**Computed density of states near the Fermi level, outward shift of the neighbours and defect formation energy for nitrogen vacancies**

The table below lists the density of states near the Fermi level, outward shift of the neighbours and defect formation energy of 8 nitrogen vacancies. All values were calculated with PBE in VASP.

| crystal | crystal structure | defect | DOS within 0.4 eV of the Fermi level (states/eV per atom) | mean outward shift of neighbours (Å) | defect formation energy (eV) |
|---|---|---|---|---|---|
| HfTi4C2N3 | Cm | N vacancy (site 1 of 3), cell of 29 atoms | 0.34 | 0.086 | 2.59 |
| Zr2HfCN2 | Immm | N vacancy, cell of 29 atoms | 0.27 | 0.070 | 3.20 |
| Hf3TiN4 | Pmm2 | N vacancy (next to 5 Hf and 1 Ti), cell of 31 atoms | 0.34 | 0.037 | 3.30 |
| Nb2VN3 | P-6m2 | N vacancy (next to 3 Nb and 3 V), cell of 23 atoms | 0.40 | 0.029 | 3.97 |
| TiMoN | P31m | N vacancy (site 2 of 2), cell of 26 atoms | 0.58 | 0.015 | 3.43 |
| TaMo2N3 | Pmm2 | N vacancy (site 3 of 4), cell of 23 atoms | 0.40 | -0.017 | 1.34 |
| Cu2NF | P-4m2 | N vacancy, cell of 31 atoms | 0.38 | -0.208 | -1.56 |
| SrN2 | I4/mmm | N vacancy, cell of 23 atoms | 0.54 | -0.448 | 0.68 |

The density of states near the Fermi level and the outward shift of the neighbours tended to move in opposite directions: where the density of states near the Fermi level was higher, the outward shift of the neighbours was usually smaller. A comparison of the N vacancy in TiMoN and the N vacancy in Cu2NF gave a contrary result: the N vacancy in TiMoN had a higher density of states near the Fermi level (0.58 states/eV per atom, against 0.38 states/eV per atom for the N vacancy in Cu2NF), but its outward shift of the neighbours was larger (0.015 Å, against -0.208 Å).